## Results for crystals of three elements: Poisson's ratio, density and Young's modulus

You'll find 12 crystals of three elements listed below together with their Poisson's ratio, density and Young's modulus, each calculated with EAM using LAMMPS 22 Jul 2025.

| crystal | structure | Poisson's ratio | density (g/cm³) | Young's modulus (GPa) |
|---|---|---|---|---|
| Ta2Co9Mo | R3m | 0.370 | 11.206 | 152 |
| Fe2CoPt | Cmcm | 0.346 | 13.082 | 223 |
| CuAgPd2 | C2/m | 0.381 | 10.871 | 113 |
| TaW12Mo | P-1 | 0.285 | 18.431 | 380 |
| AlCuAg | P3m1 | 0.360 | 7.148 | 101 |
| CoNi2Pt2 | R3m | 0.365 | 15.179 | 160 |
| FeNi2Cu | P2/m | 0.305 | 8.686 | 168 |
| Cu2AgPt | R-3m | 0.345 | 12.880 | 116 |
| Ta2PtW | Ama2 | 0.342 | 17.603 | 207 |
| TiTaFe2 | Heusler | 0.348 | 10.248 | 152 |
| Ta5Pt2W | P-4m2 | 0.354 | 17.264 | 173 |
| Co2CuAg | Cm | 0.370 | 9.170 | 109 |

The Poisson's ratio ranges from 0.285 for TaW12Mo up to 0.381 for CuAgPd2. There is a general tendency for the Young's modulus to be lower where the Poisson's ratio is higher. Take Fe2CoPt and FeNi2Cu, which do not fit: the Poisson's ratio of Fe2CoPt is higher (0.346, against 0.305 for FeNi2Cu), whilst its Young's modulus is higher (223 GPa, against 168 GPa). If you take the 3 crystals that contain tungsten, their mean Poisson's ratio comes to 0.327, against 0.354 for the remainder.